For 13 crystals that contain barium, the minimum direct gap and Young's modulus were calculated with PBE using SIESTA. The results are collected in the following table.

```
crystal           structure  minimum direct gap (eV)  Young's modulus (GPa)
BaTiO3     cubic perovskite                     1.89                 270.75
Ba2TaAlO6             Fm-3m                     3.54                 249.34
Ba2NbAlO6             Fm-3m                     2.90                 247.62
Ba2LuNbO6             Fm-3m                     2.91                 213.68
Ba2YNbO6              Fm-3m                     2.89                 200.46
Ba2MgWO6              Fm-3m                     2.87                 193.18
Ba2LaNbO6              C2/m                     3.12                 114.84
Ba2LaNbO6             Fm-3m                     2.99                 114.81
BaCd2P2               P-3m1                     0.78                  81.32
BaCd2As2              P-3m1                     0.24                  73.48
BaS               rock salt                     2.53                  63.92
BaInAs                 P3m1                     0.89                  44.95
BaI2               fluorite                     3.95                  19.24
```

In this table, the minimum direct gap shows no clear dependence on the Young's modulus.